### Films that contain copper: mean nearest-neighbour distance and density of states near the Fermi level

This entry records calculated mean nearest-neighbour distance and density of states near the Fermi level for 11 films that contain copper. All values were obtained with PBEsol as implemented in VASP 6.6.1.

```
crystal        crystal structure                     film  mean nearest-neighbour distance (Å)  DOS within 0.2 eV of the Fermi level (states/eV per atom)
TiAlCoCu(110)               P4mm                    4.0 Å                               2.3942                                                        0.9
Ni3CuPd2(100)                  –  13 Å, Cu at the surface                               2.4833                                                        1.4
NiCu2Pt(110)                Pmm2                    6.3 Å                               2.5122                                                        1.3
Fe2NiCu3(010)                  –  11 Å, Fe at the surface                               2.4730                                                        0.8
Ni2Cu3(100)                 C2/m                   10.8 Å                               2.4270                                                        1.1
BaCu2As2(101)             I4/mmm                    7.9 Å                               2.5435                                                        0.5
CoCuSi2(100)              Pmn2_1                    6.8 Å                               2.2497                                                        0.5
La2CuO4(100)              I4/mmm                    9.9 Å                               2.1351                                                        0.2
Al3Cu4(100)                 C2/m                   12.7 Å                               2.5021                                                        0.3
AlCu(11-20)              WC type                   12.4 Å                               2.5003                                                        0.3
CuAuSn2(010)                Imm2                   15.8 Å                               2.6309                                                        0.4
```

- The mean nearest-neighbour distance ranges from 2.1351 Å for La2CuO4(100) to 2.6309 Å for CuAuSn2(010).
- No clear relation between the mean nearest-neighbour distance and the density of states near the Fermi level is apparent in this table.
- A similar mean nearest-neighbour distance does not imply a similar density of states near the Fermi level: Ni3CuPd2(100) (2.4833 Å) and Al3Cu4(100) (2.5021 Å) have values of the density of states near the Fermi level of 1.4 states/eV per atom and 0.3 states/eV per atom.